### Defect formation energy and maximum shift of a host atom for hydrogen interstitials

This table gives the defect formation energy and maximum shift of a host atom of 14 hydrogen interstitials. The values come from PBEsol calculations run in GPAW 26.7.0.

| crystal | crystal structure | defect | defect formation energy (eV) | max. shift of a host atom (Å) |
|---|---|---|---|---|
| SiC | Amm2 | H interstitial, +3% biaxial strain in the (001) plane, cell of 33 atoms | 0.877 | 0.62 |
| SnC | I-4m2 | H interstitial, −1.5% biaxial strain in the (001) plane, cell of 33 atoms | 1.880 | 0.59 |
| ZnS | Imm2 | H interstitial, +0.75% biaxial strain in the (110) plane, cell of 33 atoms | 2.312 | 0.58 |
| MnS | R-3m | H interstitial, cell of 29 atoms | 1.352 | 0.53 |
| NaH | I4/mmm | H interstitial, +0.5% biaxial strain in the (001) plane, cell of 33 atoms | 1.829 | 0.50 |
| Si7Ge | Amm2 | H interstitial, cell of 33 atoms | 1.319 | 0.45 |
| SiGe7 | Amm2 | H interstitial, cell of 33 atoms | 1.360 | 0.45 |
| GeO2 | P4_12_12 | H interstitial, cell of 25 atoms | 1.067 | 0.45 |
| GaCuS2 | I-42d | H interstitial, cell of 33 atoms | 1.526 | 0.44 |
| Se | P3_121 | H interstitial, cell of 28 atoms | 0.983 | 0.38 |
| TiSi4C5 | P3m1 | H interstitial, cell of 41 atoms | 0.971 | 0.21 |
| TiSi3C4 | R3m | H interstitial, cell of 33 atoms | 0.565 | 0.16 |
| Al | hcp | H interstitial, cell of 49 atoms | 0.568 | 0.05 |
| Ti3Al | P6_3/mmc | H interstitial, cell of 25 atoms | −0.819 | 0.03 |

- A higher defect formation energy tends to go with a larger maximum shift of a host atom. The rule does not hold for every pair.
- Against the trend, the maximum shift of a host atom of the H interstitial in GaCuS2 is smaller than that of the H interstitial in SiC, at 0.44 Å against 0.62 Å. This holds although the defect formation energy of the H interstitial in GaCuS2 is higher, at 1.526 eV against 0.877 eV.
- The maximum shift of a host atom ranges from 0.03 Å for the H interstitial in Ti3Al to 0.62 Å for the H interstitial in SiC.

Each defect is neutral. Its energy is computed for atoms exchanged with the pure elements.